Calculated maximum atomic spin moment, formation energy and volume per atom of crystals that contain tin

We calculated the maximum atomic spin moment, formation energy and volume per atom of 11 crystals that contain tin. The method was PBE+U, and the program was VASP 6.6.1. The results are in the table.

\begin{tabular}{lrrr}
\hline
crystal & max. spin moment of an atom (μB) & formation energy (eV/atom) & volume per atom (Å³) \\
\hline
NaMn2SnF9 (C2/c) & 3.9 & -2.78 & 13.99 \\
Fe2AgSnF9 (C2/c) & 4.4 & -2.42 & 14.33 \\
NaFeSn3O8 (Cm) & 4.3 & -1.99 & 13.84 \\
K2MnSn2O6 (C222\_1) & 4.6 & -1.93 & 19.66 \\
NaNiSnO4 (Pmc2\_1) & 1.4 & -1.61 & 12.88 \\
CaNi2SnO6 (Amm2) & 1.4 & -1.56 & 11.07 \\
Gd2Au2Sn (P4/mbm) & 6.9 & -0.81 & 24.60 \\
Gd6Ga8Rh7Sn8 (Fm-3m) & 7.0 & -0.59 & 20.03 \\
EuAu4Sn2 (I4/mcm) & 6.8 & -0.37 & 23.72 \\
EuNi9Sn2 (P4/mbm) & 6.7 & -0.15 & 13.89 \\
EuV6Sn6 (P6/mmm) & 6.7 & -0.13 & 19.10 \\
\hline
\end{tabular}

Volume per atom and maximum atomic spin moment tended to rise together. A larger volume per atom usually came with a larger maximum atomic spin moment. An exception appeared with Fe2AgSnF9. Its volume per atom of 14.33 Å³ exceeded the 13.89 Å³ of EuNi9Sn2. Its maximum atomic spin moment of 4.4 μB was nonetheless smaller than that of EuNi9Sn2, which was 6.7 μB. The volume per atom was almost equal for NaFeSn3O8 (13.84 Å³) and EuNi9Sn2 (13.89 Å³). The maximum atomic spin moment was not: 4.3 μB and 6.7 μB.